Crystals of the NiAs type and their calculated density, lattice parameter c and mean nearest-neighbour distance

For 10 crystals of the NiAs type, the density, lattice parameter c and mean nearest-neighbour distance were calculated with PET-MAD-S 1.6 using UPET, and the results are collected in the table below.

| crystal | density (g/cm³) | c (Å) | mean nearest-neighbour distance (Å) |
|---|---|---|---|
| PtPb | 14.84 | 5.52 | 2.811 |
| TaC | 13.65 | 5.51 | 2.275 |
| ZnPt | 13.11 | 5.53 | 2.550 |
| PtSi | 11.70 | 5.32 | 2.520 |
| HfP | 9.60 | 6.67 | 2.639 |
| PdSn | 9.25 | 5.60 | 2.742 |
| SnPb | 8.33 | 7.49 | 3.192 |
| MoP | 7.36 | 6.46 | 2.453 |
| GaN | 7.20 | 5.04 | 2.130 |
| InP | 5.73 | 6.55 | 2.765 |

Among these crystals, the lattice parameter c is largest for SnPb (7.49 Å) and smallest for GaN (5.04 Å). As a general tendency, rather than a rule, the crystals with a larger mean nearest-neighbour distance are also those with a larger lattice parameter c.

The tendency does not hold for PtPb and HfP. The mean nearest-neighbour distance is 2.811 Å for PtPb and 2.639 Å for HfP, but the lattice parameter c of PtPb, 5.52 Å, is smaller than the 6.67 Å of HfP. Among the 3 crystals that contain phosphorus, the lattice parameter c averages 6.56 Å, whereas the remaining crystals average 5.72 Å.